# Calculated values: density of states near the Fermi level and work function of films that contain gold

For 14 films that contain gold, the table gives the density of states near the Fermi level and work function as calculated with r2SCAN in the unnamed code. Structural relaxation was carried out beforehand with PBE.

| crystal | crystal structure | film | DOS within 0.2 eV of the Fermi level (states/eV per atom) | work function (eV) |
|---|---|---|---|---|
| Al2Tl2CoAu(11-20) | R-3m | 8.4 Å | 0.6 | 4.34 |
| CuAuSn4Bi4(100) | C2 | 13.2 Å | 0.4 | 4.18 |
| CuAuSnBi(11-20) | P3m1 | 8.9 Å | 0.4 | 4.46 |
| Cu5Au(001) | – | 13 Å, Cu at the surface | 0.3 | 4.78 |
| CuAu4(10-11) | R-3m | 10.1 Å | 0.3 | 5.02 |
| Mg2Cu3Au(001) | – | 13 Å, Mg at the surface | 0.3 | 3.67 |
| AuPdSn8(010) | C222 | 17.7 Å | 0.4 | 4.11 |
| Al3TlAu4(100) | – | 13 Å, Tl at the surface | 0.4 | 3.90 |
| YAuGe(11-20) | P6_3mc | 6.7 Å | 0.5 | 4.23 |
| BaAu2PbO4(010) | C2/m | 5.7 Å | 0.5 | 4.79 |
| CuAuSn2(010) | Imm2 | 16.0 Å | 0.4 | 4.56 |
| In4AuPt(11-20) | R-3m | 4.6 Å | 0.5 | 4.21 |
| Cu2Au2SiSn3(010) | – | 11 Å, Si at the surface | 0.5 | 4.80 |
| AlAu(100) | P2_1/m | 19.1 Å | 0.3 | 4.33 |

Across the table, the work function gives no clear indication of the density of states near the Fermi level. A pair with similar work function but clearly different density of states near the Fermi level is Al2Tl2CoAu(11-20) (4.34 eV, 0.6 states/eV per atom) and AlAu(100) (4.33 eV, 0.3 states/eV per atom). CuAu4(10-11) has the largest work function in the table (5.02 eV), and Mg2Cu3Au(001) has the smallest work function (3.67 eV).